The table lists 13 crystals of space group Cm that contain oxygen with their formation energy and band gap. All values were calculated with LDA in GPAW.

```
crystal        formation energy (eV/atom)  band gap (eV)
BaTaNb2O6                           −2.67           0.00
MgZnO2                              −2.32           2.03
Mg2Zn3CdO6                          −2.01           0.99
Mg2ZnCd3O6                          −1.84           0.58
MgZnCdO3                            −1.93           0.77
Zn5CdO6                             −1.59           0.32
CrPdSeO                             −0.74           0.00
Sc2TiSiO7                           −3.55           4.18
ZrHfIn4Si2O14                       −2.65           2.87
MnPdSeO                             −0.63           0.00
Al3GaO6                             −3.04           3.91
Li4SiGeO6                           −2.48           4.20
TiZnTeO6                            −2.01           1.58
```

Here band gap and formation energy mostly move in opposite directions. A larger band gap usually comes with a lower formation energy. Mg2Zn3CdO6 and BaTaNb2O6 break the pattern. With 0.99 eV against 0.00 eV, Mg2Zn3CdO6 has the larger band gap. Its formation energy of −2.01 eV/atom is higher than the −2.67 eV/atom of BaTaNb2O6.